# Computed band gap and lattice parameter a of crystals with the cubic perovskite structure

The table below lists band gap and lattice parameter a for 8 crystals with the cubic perovskite structure. These are calculated values, obtained with PBE+D3(BJ) using CP2K 2026.2. The mean atomic mass is listed for reference. It is fixed by the formula rather than computed.

\begin{tabular}{lrrr}
\hline
crystal & mean atomic mass (u) & band gap (eV) & a (Å) \\
\hline
KMgF3 & 24 & 7.141 & 4.02 \\
RbMgF3 & 33 & 7.121 & 4.10 \\
CsCaH3 & 35 & 3.170 & 4.58 \\
LaAlO3 & 43 & 3.317 & 3.79 \\
CsMgF3 & 43 & 6.824 & 4.23 \\
CsPbF3 & 79 & 2.822 & 4.90 \\
CsPbCl3 & 89 & 1.969 & 5.70 \\
CsPbI3 & 144 & 1.066 & 6.34 \\
\hline
\end{tabular}

- The band gap and the lattice parameter a broadly run in opposite directions here. A larger band gap usually means a smaller lattice parameter a, though not in every case.
- The trend does not hold everywhere. RbMgF3 has a larger band gap than LaAlO3 (7.121 eV vs. 3.317 eV), and still its lattice parameter a (4.10 Å) is larger than that of LaAlO3 (3.79 Å).
- At the top end of the lattice parameter a column sits CsPbI3 with 6.34 Å. At the bottom end sits LaAlO3 with 3.79 Å.
- The mean lattice parameter a is 5.65 Å for the 3 crystals that contain lead and 4.14 Å for all the others.
- Going down the group in the series KMgF3 4.02 Å, RbMgF3 4.10 Å, CsMgF3 4.23 Å, the lattice parameter a rises at every step.